**Computed defect formation energy and maximum shift of a host atom, point defects in crystals that contain arsenic**

Calculations with PBE in VASP 6.6.1 gave the defect formation energy and maximum shift of a host atom shown below for 9 point defects in crystals that contain arsenic.

| crystal | crystal structure | defect | defect formation energy (eV) | max. shift of a host atom (Å) |
|---|---|---|---|---|
| Ga2In2SbAs3 | Cm | As vacancy (site 3 of 3), cell of 31 atoms | 2.011 | 1.1 |
| Al4Sb2AsP | Pm | P vacancy, cell of 31 atoms | 3.492 | 1.1 |
| Ga2SbAs | P-4m2 | Sb vacancy, cell of 31 atoms | 2.283 | 0.7 |
| AlGa3As2P2 | R3m | P interstitial, cell of 33 atoms | 3.180 | 0.7 |
| In2AsP | R3m | In-on-P antisite, +3% biaxial strain in the (0001) plane, cell of 28 atoms | 1.799 | 0.5 |
| Al5GaAs5P | P3m1 | P-on-Al antisite (site 2 of 5), cell of 36 atoms | 1.455 | 0.3 |
| GaIn2As2P | Cm | In-on-Ga antisite (next to 3 As and 1 P), cell of 24 atoms | 0.244 | 0.1 |
| Al4As3P | Cm | P-on-As antisite (site 2 of 4), cell of 32 atoms | −0.240 | 0.1 |
| GaInAs2 | P3m1 | As-on-In antisite (site 2 of 2), cell of 32 atoms | 1.305 | 0.0 |

For the 3 crystals that contain antimony, the mean maximum shift of a host atom is 1.0 Å, compared with 0.3 Å for the others. Sorting by maximum shift of a host atom shows a tendency: a larger maximum shift of a host atom is usually paired with a higher defect formation energy. One exception is the As vacancy in Ga2In2SbAs3 against the P interstitial in AlGa3As2P2: the As vacancy in Ga2In2SbAs3 has the larger maximum shift of a host atom (1.1 Å against 0.7 Å), yet its defect formation energy is lower (2.011 eV against 3.180 eV).

Conventions: neutral defects, atoms exchanged with the pure elements.